# Results for crystals of two elements: volume per atom and density

We calculated the volume per atom and density of 12 crystals of two elements with MACE-MPA-0, using MACE 0.3.16. The results are collected in the table. The mean atomic mass needed no calculation beyond the formula.

| crystal | structure | mean atomic mass (u) | volume per atom (Å³) | density (g/cm³) |
|---|---|---|---|---|
| Ag5Sn | R32 | 109.68 | 19.0 | 9.6 |
| Si5Ge | Pm | 35.51 | 20.9 | 2.8 |
| FeSn | P6/mmm | 87.28 | 17.9 | 8.1 |
| LaGa2 | Imma | 92.79 | 23.3 | 6.6 |
| AgPt | NiAs type | 151.48 | 16.4 | 15.3 |
| Zr2Ga | I4/mcm | 84.06 | 20.3 | 6.9 |
| SiGe4 | C2/m | 63.72 | 22.6 | 4.7 |
| GeO2 | Fd-3m | 34.88 | 21.4 | 2.7 |
| NiAs | NiAs type | 66.81 | 14.6 | 7.6 |
| PdSb | zinc blende | 114.09 | 27.0 | 7.0 |
| CoAg | CsCl type | 83.40 | 14.7 | 9.4 |
| BiO2 | I4_1/amd | 80.33 | 18.0 | 7.4 |

- Crystals with a higher density mostly had a smaller volume per atom, though not in every case.
- PdSb and Si5Ge went against the tendency. The density was higher for PdSb (7.0 g/cm³) than for Si5Ge (2.8 g/cm³), while the volume per atom of PdSb (27.0 Å³) was larger than that of Si5Ge (20.9 Å³).
- Although PdSb had the larger volume per atom, it was the denser of the two, because its atoms were heavier on average (114.09 u against 35.51 u for Si5Ge).
- The largest volume per atom in the table was found for PdSb, at 27.0 Å³. The smallest volume per atom was that of NiAs, at 14.6 Å³.
- Zr2Ga and PdSb had nearly the same density (6.9 g/cm³ and 7.0 g/cm³) but clearly different volumes per atom (20.3 Å³ and 27.0 Å³).